# Results for films with (11-20) faces: electron affinity and band gap

Calculated electron affinity and band gap are given for 15 films with (11-20) faces. The calculations used rSCAN and were run in VASP 6.6.1. Structures were taken from a prior relaxation with PBEsol.

| crystal | crystal structure | film | electron affinity (eV) | band gap (eV) |
|---|---|---|---|---|
| Al2O3(11-20) | R-3 | 9.6 Å | 3.47 | 4.25 |
| LiAlO2(11-20) | R-3m | 9.8 Å | 2.02 | 4.10 |
| Mg4TeS3(11-20) | P3m1 | 8.3 Å | 3.00 | 3.04 |
| MgZnO2(11-20) | P3m1 | 9.8 Å | 3.46 | 2.59 |
| CaPbS2(11-20) | R-3m | 8.1 Å | 2.51 | 2.13 |
| HgS(11-20) | wurtzite | 4.2 Å | 4.12 | 1.76 |
| Si2GeSn(11-20) | R3m | 8.2 Å, H-capped | 3.34 | 1.43 |
| GaInN2(11-20) | – | 8 Å, In at the surface | 4.61 | 1.03 |
| Ge2SnSe3(11-20) | P3m1 | 8.0 Å | 4.07 | 0.88 |
| Sn2PbTe2Se(11-20) | P3m1 | 8.8 Å | 3.92 | 0.79 |
| Ge2SnTe2Se(11-20) | P3m1 | 8.4 Å | 4.07 | 0.76 |
| Al2AsP(11-20) | R3m | 5.9 Å | 5.20 | 0.51 |
| B2SbAs(11-20) | R3m | 8.9 Å | 4.64 | 0.44 |
| BiSb(11-20) | R3m | 11.1 Å | 4.34 | 0.18 |
| GaAlN2(11-20) | R-3m | 7.3 Å | 4.66 | 0.18 |

Al2AsP(11-20) has the largest electron affinity in this set (5.20 eV). The smallest value is that of LiAlO2(11-20) (2.02 eV). In general, the electron affinity is smaller where the band gap is larger. The relation is a tendency, not a rule. A counterexample is Al2O3(11-20) against CaPbS2(11-20): its band gap is larger (4.25 eV against 2.13 eV), but its electron affinity of 3.47 eV is larger than the 2.51 eV of CaPbS2(11-20). A further exception is HgS(11-20). Its band gap is larger than that of Sn2PbTe2Se(11-20) (1.76 eV against 0.79 eV), yet its electron affinity is larger (4.12 eV against 3.92 eV). The 3 crystals that contain oxygen have a mean electron affinity of 2.98 eV. For the others the mean is 4.04 eV.